# Table of birefringence and elastic constant C11 for crystals that contain indium

The values in the table are computed ones: the birefringence and elastic constant C11 of 6 crystals that contain indium, from PBEsol runs in the unnamed plane-wave code.

| crystal | structure | birefringence, extraordinary less ordinary index | C11 (GPa) |
|---|---|---|---|
| AlGaIn2O6 | P-6m2 | -0.027 | 289 |
| YInO3 | R3c | -0.053 | 259 |
| ScIn3O6 | R3 | -0.070 | 288 |
| LiInS2 | I-42d | 0.069 | 49 |
| CsInS2 | I4/mcm | 0.292 | 42 |
| CaIn2O4 | spinel | 0.000 | 160 |

In the elastic constant C11 column the two ends are AlGaIn2O6 and CsInS2: AlGaIn2O6 has the highest elastic constant C11 with 289 GPa, and CsInS2 the lowest elastic constant C11 with 42 GPa. If you compare two crystals from the table, the one with the higher elastic constant C11 usually has the lower birefringence. An example that breaks the trend is AlGaIn2O6, which has a higher elastic constant C11 than YInO3 (289 GPa and 259 GPa) but a birefringence that is higher (-0.027 and -0.053).